Density and lattice parameter a for crystals of space group P3m1 that contain nitrogen

Calculations with SCAN in VASP 6.6.1 gave the density and lattice parameter a shown here. The set covers 12 crystals of space group P3m1 that contain nitrogen.

```
crystal   density (g/cm³)  a (Å)
Al3P2N                2.6  3.605
Al2BN3                3.3  2.946
AlBN2                 3.3  2.853
Al3As2N               3.7  3.712
Al3Sb2N               4.2  3.945
GaBPN                 4.4  3.184
InAlN2                5.5  3.305
Ga2AsN                5.7  3.575
AlIn3N4               6.2  3.423
EuGeN2                6.7  3.473
ScGaInN3              6.8  3.170
EuSnN2                7.0  3.704
```

Of all entries, EuSnN2 shows the highest density, 7.0 g/cm³. At the other end is Al3P2N, with 2.6 g/cm³. Plotted against the lattice parameter a, the density shows no clear pattern. One element changes down a group: Al3P2N 2.6 g/cm³, Al3As2N 3.7 g/cm³, Al3Sb2N 4.2 g/cm³. The density rises at each step.